Calculated values of mean nearest-neighbour distance and surface energy are given below for 14 films with (11-20) faces that contain oxygen. All calculations were performed with MACE-MPA-0 in MACE.

```
crystal	crystal structure	film	mean nearest-neighbour distance (Å)	surface energy (J/m²)
KCaCO3F(11-20)	P-6m2	12.9 Å	1.79	0.45
Al2O3(11-20)	R3m	6.0 Å	1.79	1.03
AlGaCu2O4(11-20)	P-3m1	7.4 Å	1.86	1.06
YCuO2(11-20)	R-3m	3.5 Å	1.90	0.75
Li2NbSbO6(11-20)	R-3	5.2 Å	1.93	0.78
AlInHgO4(11-20)	R3m	8.4 Å	1.95	0.60
YScO3(11-20)	P3m1	3.5 Å	2.03	1.07
MgZnO2(11-20)	R-3m	9.0 Å	2.06	1.67
RuBiO3(11-20)	R3c	11.6 Å	2.08	0.85
KSbO3(11-20)	R-3	11.0 Å	2.12	0.55
LuYO3(11-20)	P3m1	7.2 Å	2.15	1.36
CdO(11-20)	wurtzite	7.3 Å	2.17	0.70
SrHfCO(11-20)	R3m	6.9 Å	2.18	1.03
Ag2O(11-20)	CdI2 type	4.6 Å	2.28	0.79
```

The surface energy ranges from 0.45 J/m² for KCaCO3F(11-20) to 1.67 J/m² for MgZnO2(11-20). The mean nearest-neighbour distance and the surface energy do not appear to be related in any clear way here.